Calculated formation energy and volume per atom of crystals that contain zirconium

The following table contains calculated values of formation energy and volume per atom for 11 crystals that contain zirconium. The calculations were carried out in UPET with PET-OMAD-S. No calculation is needed for the mean atomic mass, since it follows from the formula of each crystal.

| crystal | structure | formation energy (eV/atom) | volume per atom (Å³) | mean atomic mass (u) |
|---|---|---|---|---|
| Zr3Sn3N8 | R3 | -0.613 | 15.3 | 53.0 |
| Zr3HfAlN3 | P-6m2 | -1.608 | 13.8 | 65.1 |
| Zr2Hf2CN3 | Imm2 | -1.760 | 11.8 | 74.2 |
| ZrHfN2 | R-3m | -1.968 | 11.6 | 74.4 |
| ZrHf2TiSi4 | Pmm2 | -0.567 | 16.6 | 76.1 |
| Zr2Al3Sn3 | P-4m2 | -0.270 | 19.9 | 77.4 |
| ZrTa5C6 | P2/m | -0.760 | 11.2 | 89.0 |
| Zr5Nb | Pmm2 | 0.059 | 21.4 | 91.5 |
| LiZr4CuSb6 | I-42m | -0.560 | 21.7 | 97.2 |
| ZrPtGe2 | Pmn2_1 | -0.637 | 17.3 | 107.9 |
| Zr2Ir | I4/mcm | -0.663 | 19.6 | 124.9 |

In general, the formation energy tends to be higher where the volume per atom is larger. This is a tendency, not a strict rule. An exception to this tendency is formed by Zr2Hf2CN3 and ZrTa5C6. The volume per atom of Zr2Hf2CN3 is larger (11.8 Å³ against 11.2 Å³), yet its formation energy (-1.760 eV/atom) is lower than that of ZrTa5C6 (-0.760 eV/atom). The volume per atom ranges from 11.2 Å³ for ZrTa5C6 to 21.7 Å³ for LiZr4CuSb6. A mean volume per atom of 13.1 Å³ is found for the 4 crystals that contain nitrogen, and one of 18.2 Å³ for all the others.